The table below lists the ionisation energy and band gap of 7 films that contain titanium, all of which were calculated with revPBE in SIESTA. The geometries were not relaxed as part of these calculations, but had been relaxed beforehand with PBEsol.

| crystal | crystal structure | film | ionisation energy (eV) | band gap (eV) |
|---|---|---|---|---|
| TiGe2O6(001) | C2 | 11.6 Å | 8.085 | 3.484 |
| HfTiO4(010) | P2_12_12 | 5.1 Å | 6.436 | 3.058 |
| La2MgTiO6(010) | P2_1/c | 8.4 Å | 5.582 | 3.049 |
| CdTiO3(10-11) | R-3 | 4.3 Å | 5.406 | 2.469 |
| ZrTiO4(100) | C2/m | 5.1 Å | 5.418 | 2.319 |
| Li2TiO3(010) | C2/c | 4.3 Å | 5.780 | 2.279 |
| TiWO4(100) | Imm2 | 8.0 Å | 3.140 | 0.204 |

In most cases, the crystals with a larger band gap are also the ones whose ionisation energy is higher, so the two properties tend to rise together. CdTiO3(10-11) does not follow this trend, however: its band gap is larger than that of Li2TiO3(010) (2.469 eV against 2.279 eV), yet its ionisation energy, 5.406 eV, is lower than the 5.780 eV of Li2TiO3(010). The ionisation energy ranges from 3.140 eV for TiWO4(100), which has the lowest ionisation energy, up to 8.085 eV for TiGe2O6(001), which has the highest ionisation energy.